### Change in volume per atom, distance to the site's neighbours and density of states near the Fermi level across a set of zinc-doped crystals

The table lists change in volume per atom, distance to the site's neighbours and density of states near the Fermi level for 7 zinc-doped crystals. All values were calculated with r2SCAN in VASP.

| crystal | crystal structure | defect | change in volume (%) | mean distance to neighbours (Å) | DOS within 0.4 eV of the Fermi level (states/eV per atom) |
|---|---|---|---|---|---|
| TiCo2Sn | Heusler | Zn-doped, cell of 32 atoms | -1.59 | 2.5667 | 0.330 |
| Al2Ga4As3N3 | P3m1 | Zn-doped, cell of 36 atoms | -0.90 | 2.2029 | 0.073 |
| InTe | rock salt | Zn-doped, cell of 32 atoms | -1.41 | 2.9866 | 0.403 |
| In2Pt | antifluorite | Zn-doped, cell of 24 atoms | -1.20 | 2.7352 | 0.395 |
| Ta2Cu3 | I4/mmm | Zn-doped, cell of 25 atoms | 0.58 | 2.6919 | 0.739 |
| Al2CoRu | R-3m | Zn-doped, cell of 32 atoms | 1.21 | 2.7281 | 0.352 |
| CuPt7 | Fm-3m | Zn-doped, cell of 32 atoms | 0.28 | 2.7698 | 1.063 |

The density of states near the Fermi level is highest for Zn-doped CuPt7 (1.063 states/eV per atom) and lowest for Zn-doped Al2Ga4As3N3 (0.073 states/eV per atom). The distance to the site's neighbours and the density of states near the Fermi level mostly rise together. Where the distance to the site's neighbours is larger, the density of states near the Fermi level is usually higher too. The tendency does not hold for every pair. For Zn-doped In2Pt, the distance to the site's neighbours is larger than for Zn-doped Ta2Cu3 (2.7352 Å and 2.6919 Å), but the density of states near the Fermi level is lower (0.395 states/eV per atom and 0.739 states/eV per atom).